**Calculated work function and surface energy of films that contain scandium**

The table lists 8 films that contain scandium with their work function and surface energy. All values were calculated with PBEsol in Quantum ESPRESSO.

| crystal | crystal structure | film | work function (eV) | surface energy (J/m²) |
|---|---|---|---|---|
| Sc4AlN5(100) | C2/m | 9.0 Å | 3.4 | 3.620 |
| ScAl5N6(010) | C2/m | 4.4 Å | 4.3 | 3.839 |
| ScCoTe(110) | half-Heusler | 6.3 Å | 3.6 | 1.374 |
| Sc2AlN3(001) | Immm | 4.6 Å | 3.3 | 3.181 |
| ScBC(11-20) | P6_3/mmc | 7.3 Å | 3.5 | 2.578 |
| Sc2Ni2SnTe(11-20) | R3m | 6.4 Å | 3.9 | 1.485 |
| Sc2InN3(001) | Immm | 4.8 Å | 3.7 | 3.118 |
| ScTaGe4(110) | F222 | 4.4 Å | 4.0 | 1.280 |

No clear link between the work function and the surface energy appears in these results. At the top of the range in work function is ScAl5N6(010), with 4.3 eV. At the bottom is Sc2AlN3(001), with 3.3 eV.